In this example, GPAW 26.7.0 and HSE06@PBE were used to calculate the band gaps for 16 crystals with the zinc-blende structure, and the results are collected in the table below. One detail to keep in mind is that the crystal structures were relaxed with r2SCAN before these calculations were made. Unlike the other columns, the mean atomic mass comes from the formula alone, not from the calculations.

\begin{tabular}{lrr}
\hline
crystal & mean atomic mass (u) & band gap (eV) \\
\hline
ZnS & 49 & 3.31 \\
ZnO & 41 & 2.44 \\
SiC & 20 & 2.26 \\
CdTe & 120 & 1.37 \\
BeS & 21 & 4.11 \\
MgO & 20 & 5.26 \\
MgTe & 76 & 3.19 \\
ZrC & 52 & 1.15 \\
BAs & 43 & 1.85 \\
SiGe & 50 & 1.09 \\
BSb & 66 & 1.24 \\
AlN & 20 & 4.62 \\
BP & 21 & 1.98 \\
GaN & 42 & 3.02 \\
AlSb & 74 & 1.75 \\
BN & 12 & 5.85 \\
\hline
\end{tabular}

Next, compare mean atomic mass and band gap. In this table, a higher mean atomic mass usually goes along with a smaller band gap. Not every pair follows it. Compare MgTe and BAs: the mean atomic mass of MgTe is 76 u, that of BAs is 43 u, but for the band gap we find 3.19 eV for MgTe and 1.85 eV for BAs, so the band gap of MgTe is larger. A second exception appears when we compare ZnS with BP. Of the two, ZnS has the higher mean atomic mass (49 u against 21 u), yet its band gap is larger than that of BP (3.31 eV against 1.98 eV).